Calculated formation energy, maximum zone-centre phonon frequency without LO shift and mean nearest-neighbour distance of crystals of space group P4/nmm

The table below gives the formation energy, maximum zone-centre phonon frequency without LO shift and mean nearest-neighbour distance of 10 crystals of space group P4/nmm, calculated with PET-OMAD-S in UPET. The mean atomic mass requires no calculation, being determined by the formula.

```
crystal   formation energy (eV/atom)  mean atomic mass (u)  max. phonon at Γ, no LO shift (cm⁻¹)  mean nearest-neighbour distance (Å)
Be2CdGe2                       0.250                  55.1                                535.39                               2.4522
TaNb                           0.000                 136.9                                199.64                               2.8318
LaAl2Ag                       -0.212                  75.2                                242.70                               2.9754
TaVSi                         -0.239                  86.7                                410.24                               2.4868
CaZn2Si2                      -0.309                  45.4                                390.91                               2.5678
TiTaSi                        -0.559                  85.6                                381.01                               2.5938
TaSiAs                        -0.589                  94.7                                417.13                               2.5959
TiPbN2                        -0.738                  70.8                                673.47                               2.0421
ZrSiTe                        -0.881                  82.3                                320.90                               2.7704
HfTaN                         -0.905                 124.5                                494.07                               2.2096
```

At 2.9754 Å, the mean nearest-neighbour distance of LaAl2Ag is the largest in the table. The mean nearest-neighbour distance of TiPbN2, at 2.0421 Å, is the smallest. On the whole, a larger mean nearest-neighbour distance goes with a lower maximum zone-centre phonon frequency without LO shift. One departure from the tendency involves TaSiAs and CaZn2Si2. Although TaSiAs has the larger mean nearest-neighbour distance of the two, at 2.5959 Å against 2.5678 Å, its maximum zone-centre phonon frequency without LO shift of 417.13 cm⁻¹ is higher than the 390.91 cm⁻¹ of CaZn2Si2.